Below you'll find the minimum direct gaps of 6 crystals of space group Im-3m. Everything was calculated in VASP 6.6.1 at the LDA level. The atomic positions and cells were relaxed with PBEsol first. Just to be clear, the mean atomic mass comes from the formula, not from the calculations.

| crystal | mean atomic mass (u) | minimum direct gap (eV) |
|---|---|---|
| Cs4Br3Cl | 100.9 | 4.373 |
| Rb4Br3Cl | 77.1 | 3.979 |
| Cs4ZnCl6 | 73.6 | 3.802 |
| K4Br3Cl | 53.9 | 3.919 |
| La3YSc4O12 | 43.9 | 2.591 |
| La3YAl4O12 | 40.3 | 3.318 |

The range of minimum direct gap runs from 2.591 eV for La3YSc4O12 up to 4.373 eV for Cs4Br3Cl. Roughly speaking, crystals with a larger minimum direct gap tend to have a higher mean atomic mass too.

One exception is K4Br3Cl against Cs4ZnCl6: K4Br3Cl has the larger minimum direct gap (3.919 eV versus 3.802 eV), but its mean atomic mass is lower, 53.9 u versus 73.6 u. Minimum direct gap increases step by step as one element moves down its group: K4Br3Cl 3.919 eV, Rb4Br3Cl 3.979 eV, Cs4Br3Cl 4.373 eV. Averaged over the 3 crystals that contain bromine, minimum direct gap comes to 4.090 eV. For all the others it's 3.237 eV.